Calculations with PET-OMat-S in UPET 0.3.1 gave the estimated Vickers hardness and maximum zone-centre phonon frequency without LO shift of 7 crystals of four elements, which are collected in this table.

```
crystal            estimated Vickers hardness (GPa)  max. phonon at Γ, no LO shift (cm⁻¹)
AlGa2AsP2 (P3m1)                               6.81                                423.28
AlGa2SbAs2 (Imm2)                              5.06                                343.38
Al4Ga4As3P5 (Cm)                               6.69                                414.92
AlGa4Sb3As2 (R3m)                              4.55                                321.25
AlGa2Sb2P (Imm2)                               4.93                                360.14
B3SbAsP (Cm)                                  16.13                                751.59
Al2GaAsP2 (Cm)                                 6.67                                429.51
```

The calculated maximum zone-centre phonon frequency without LO shift was highest for B3SbAsP (751.59 cm⁻¹) and lowest for AlGa4Sb3As2 (321.25 cm⁻¹). In most cases, a higher estimated Vickers hardness went with a higher maximum zone-centre phonon frequency without LO shift. One counterexample was AlGa2AsP2, whose estimated Vickers hardness of 6.81 GPa was higher than that of Al2GaAsP2, at 6.67 GPa. Its maximum zone-centre phonon frequency without LO shift, 423.28 cm⁻¹, was nevertheless lower than the 429.51 cm⁻¹ found for Al2GaAsP2.